What follows is a table of 11 films with (010) faces with their mean nearest-neighbour distance and density of states near the Fermi level. None of the values is measured. All were calculated at the r2SCAN level using the unnamed plane-wave code.

| crystal | crystal structure | film | mean nearest-neighbour distance (Å) | DOS within 0.2 eV of the Fermi level (states/eV per atom) |
|---|---|---|---|---|
| HfTiSi4(010) | Amm2 | 3.6 Å | 2.417 | 0.705 |
| InSn(010) | C2/m | 10.1 Å | 3.162 | 0.485 |
| Si7C(010) | Cm | 9.1 Å | 2.099 | 0.226 |
| Lu2AlGaB8(010) | Amm2 | 4.6 Å | 1.951 | 0.366 |
| ZrHf2TiN4(010) | C2/m | 7.9 Å | 2.106 | 0.499 |
| GaNiPdAs(010) | Pmn2_1 | 16.9 Å | 2.399 | 0.428 |
| Hf2TiCN2(010) | Imm2 | 11.3 Å | 2.170 | 0.348 |
| AlCu(010) | C2/m | 8.0 Å | 2.467 | 0.329 |
| BaN2(010) | C2/c | 8.7 Å | 1.697 | 0.543 |
| TiSiGe(010) | Fdd2 | 10.8 Å | 2.564 | 0.610 |
| Ta2VC3(010) | Immm | 8.7 Å | 2.083 | 0.343 |

In this set, the density of states near the Fermi level does not follow the mean nearest-neighbour distance in any recognisable way. No crystal in the table exceeds InSn(010) in mean nearest-neighbour distance, which reaches 3.162 Å there, and none falls below BaN2(010), at 1.697 Å.